## Table of calculated band gaps: crystals that contain indium

The table lists the band gaps of 6 crystals that contain indium, calculated with LDA in FLEUR. A relaxation with PBE precedes these calculations and supplies the crystal structures. The mean atomic mass in the table follows from the formula and is not a calculated result.

| crystal | structure | band gap (eV) | mean atomic mass (u) |
|---|---|---|---|
| Sc3AlIn2N6 | C2/m | 1.509 | 39.63 |
| In2CdO4 | spinel | 0.772 | 58.01 |
| YInN2 | C2/m | 0.371 | 57.94 |
| Lu6InAu | Pm-3 | 0.000 | 170.20 |
| GaInSbAs | R3m | 0.000 | 95.31 |
| In3Sb2As | I4/mmm | 0.000 | 110.48 |

Where the mean atomic mass is higher, the band gap is mostly smaller. Counter to this tendency, the band gap of In2CdO4 (0.772 eV) is larger than that of YInN2 (0.371 eV), even though the mean atomic mass of In2CdO4 is higher (58.01 u vs 57.94 u).